For 7 crystals of space group Fm-3m that contain bromine, the density, minimum optical phonon frequency and lattice parameter a listed here come from calculations with MACE-MPA-0, carried out in MACE 0.3.16. The mean atomic mass does not come from the calculations at all but simply from the composition in the formula.

| crystal | density (g/cm³) | min. optical phonon at Γ (cm⁻¹) | mean atomic mass (u) | a (Å) |
|---|---|---|---|---|
| NaSr2BrO6 | 4.85 | -85.9 | 37.41 | 8.0011 |
| Ba2LiBrO6 | 5.59 | 125.0 | 45.75 | 8.1605 |
| Ba2NaBrO6 | 5.51 | 112.8 | 47.35 | 8.2974 |
| KBa2BrO6 | 5.26 | 28.9 | 48.97 | 8.5188 |
| Li3YBr6 | 2.94 | -189.3 | 58.91 | 10.9961 |
| YAg3Br6 | 4.37 | -74.2 | 89.19 | 11.0670 |
| Na2YAgBr6 | 3.36 | -83.6 | 72.22 | 11.2631 |

Li3YBr6 has the lowest minimum optical phonon frequency in the table (-189.3 cm⁻¹), and Ba2LiBrO6 the highest (125.0 cm⁻¹). Broadly speaking, a higher minimum optical phonon frequency goes hand in hand with a higher density in this table. YAg3Br6 and NaSr2BrO6 go against the tendency: YAg3Br6 has the higher minimum optical phonon frequency of the two (-74.2 cm⁻¹ against -85.9 cm⁻¹), while its density is lower (4.37 g/cm³ against 4.85 g/cm³). Among the 3 entries that contain barium, the mean minimum optical phonon frequency is 88.9 cm⁻¹, while for the others it is -108.2 cm⁻¹. Any negative value among the phonon frequencies in the table should be read as an imaginary frequency. Such a frequency signals that the structure cannot remain stable in the form shown.